Table of density of states near the Fermi level, volume per atom and formation energy for crystals that contain molybdenum

We calculated the density of states near the Fermi level, volume per atom and formation energy of 9 crystals that contain molybdenum with BEEF-vdW. The calculations were run in VASP, and the results are collected in the table below.

```
crystal      structure  DOS within 0.2 eV of the Fermi level (states/eV per atom)  volume per atom (Å³)  formation energy (eV/atom)
RuMo2           I4/mmm                                                        1.3                 15.46                       0.204
CuPtMo6           Pm-3                                                        0.9                 15.41                       0.032
PtWMo2            Amm2                                                        0.9                 15.79                      -0.038
TiPt2Mo5         P-4m2                                                        1.1                 15.85                      -0.199
PtRhMo2           Pmm2                                                        0.6                 15.19                      -0.253
TaMo2Te4Se2       P3m1                                                        0.5                 26.46                      -0.408
NbMo2Te4Se2       P3m1                                                        0.6                 26.40                      -0.429
Ti2Pd3MoGe3       Amm2                                                        0.8                 15.87                      -0.435
TiMo2Si6          C222                                                        0.4                 13.67                      -0.483
```

The density of states near the Fermi level and the formation energy tend to go together here. Where the density of states near the Fermi level is higher, the formation energy is mostly higher as well. One exception is Ti2Pd3MoGe3. Its density of states near the Fermi level is higher than that of TaMo2Te4Se2 (0.8 states/eV per atom against 0.5 states/eV per atom), yet its formation energy is lower (-0.435 eV/atom against -0.408 eV/atom). The density of states near the Fermi level ranges from 0.4 states/eV per atom for TiMo2Si6 to 1.3 states/eV per atom for RuMo2.